Covered here: 12 crystals of space group Cmmm, each with its minimum optical phonon frequency, mean nearest-neighbour distance, formation energy and maximum zone-centre phonon frequency without LO shift as calculated by PET-OMat-S in UPET.

| crystal | min. optical phonon at Γ (cm⁻¹) | mean nearest-neighbour distance (Å) | formation energy (eV/atom) | max. phonon at Γ, no LO shift (cm⁻¹) |
|---|---|---|---|---|
| TaNb3N4 | -285.4 | 2.20 | -0.91 | 513.5 |
| Ca2NiH4 | -275.6 | 1.85 | -0.41 | 1466.2 |
| Mo8N5 | -171.2 | 2.13 | -0.33 | 659.8 |
| Ge3SnS4 | -140.3 | 2.74 | -0.25 | 229.8 |
| TiNi2PtSi8 | -100.2 | 2.39 | -0.28 | 364.9 |
| Al3Rh5 | -48.1 | 2.58 | -0.74 | 358.2 |
| BaScInSi2 | 20.8 | 2.79 | -0.31 | 448.2 |
| TiCrS4 | 44.2 | 2.35 | -0.80 | 373.5 |
| MnFe2 | 63.8 | 2.44 | 0.05 | 305.4 |
| Co3RuSi8 | 79.2 | 2.34 | -0.39 | 346.6 |
| NbW3 | 93.1 | 2.75 | -0.04 | 225.1 |
| Fe2CoNi | 106.9 | 2.51 | 0.00 | 297.7 |

- Sorting by maximum zone-centre phonon frequency without LO shift shows a tendency: the higher the maximum zone-centre phonon frequency without LO shift, the lower the formation energy, with some departures.
- For Mo8N5 (maximum zone-centre phonon frequency without LO shift 659.8 cm⁻¹, formation energy -0.33 eV/atom) and Al3Rh5 (maximum zone-centre phonon frequency without LO shift 358.2 cm⁻¹, formation energy -0.74 eV/atom), the tendency fails: the higher maximum zone-centre phonon frequency without LO shift belongs to Mo8N5, yet its formation energy is higher.
- Among all entries, MnFe2 shows the highest formation energy (0.05 eV/atom) and TaNb3N4 the lowest (-0.91 eV/atom).

A negative phonon frequency in the table represents an imaginary frequency. This shows that the structure is not stable in its present form.